## Density of states near the Fermi level and substitution energy across nickel-doped crystals

The table lists density of states near the Fermi level and substitution energy for 9 nickel-doped crystals, all computed with PBEsol in VASP 6.6.1.

```json
[
  {"crystal": "BaAl9Fe2", "crystal structure": "P6/mmm", "defect": "Ni-doped, cell of 24 atoms", "DOS within 0.4 eV of the Fermi level (states/eV per atom)": 0.42, "substitution energy (eV)": -0.74},
  {"crystal": "LaRu2Si2", "crystal structure": "I4/mmm", "defect": "Ni-doped, cell of 25 atoms", "DOS within 0.4 eV of the Fermi level (states/eV per atom)": 0.61, "substitution energy (eV)": 2.75},
  {"crystal": "Al4CuRh", "crystal structure": "I422", "defect": "Ni-doped, cell of 24 atoms", "DOS within 0.4 eV of the Fermi level (states/eV per atom)": 0.40, "substitution energy (eV)": 0.73},
  {"crystal": "LiC6", "crystal structure": "P6/mmm", "defect": "Ni-doped, −3% biaxial strain in the (0001) plane, cell of 42 atoms", "DOS within 0.4 eV of the Fermi level (states/eV per atom)": 0.15, "substitution energy (eV)": 1.98},
  {"crystal": "RhMo", "crystal structure": "R-3m", "defect": "Ni-doped, −1% biaxial strain in the (0001) plane, cell of 32 atoms", "DOS within 0.4 eV of the Fermi level (states/eV per atom)": 0.96, "substitution energy (eV)": 0.43},
  {"crystal": "NbAlCo2", "crystal structure": "Heusler", "defect": "Ni-doped, cell of 32 atoms", "DOS within 0.4 eV of the Fermi level (states/eV per atom)": 0.59, "substitution energy (eV)": 0.18},
  {"crystal": "CoWSi4", "crystal structure": "P4/mmm", "defect": "Ni-doped, cell of 24 atoms", "DOS within 0.4 eV of the Fermi level (states/eV per atom)": 0.31, "substitution energy (eV)": 0.45},
  {"crystal": "Zn11Ir2", "crystal structure": "I-43m", "defect": "Ni-doped, cell of 26 atoms", "DOS within 0.4 eV of the Fermi level (states/eV per atom)": 0.25, "substitution energy (eV)": -0.05},
  {"crystal": "Al7Co", "crystal structure": "P-1", "defect": "Ni-doped, cell of 32 atoms", "DOS within 0.4 eV of the Fermi level (states/eV per atom)": 0.44, "substitution energy (eV)": -0.18}
]
```

The highest density of states near the Fermi level belongs to Ni-doped RhMo (0.96 states/eV per atom) and the lowest to Ni-doped LiC6 (0.15 states/eV per atom). In this set, the density of states near the Fermi level shows no clear trend with the substitution energy. Only neutral defects are considered, and their energies assume atoms are exchanged with the pure elements.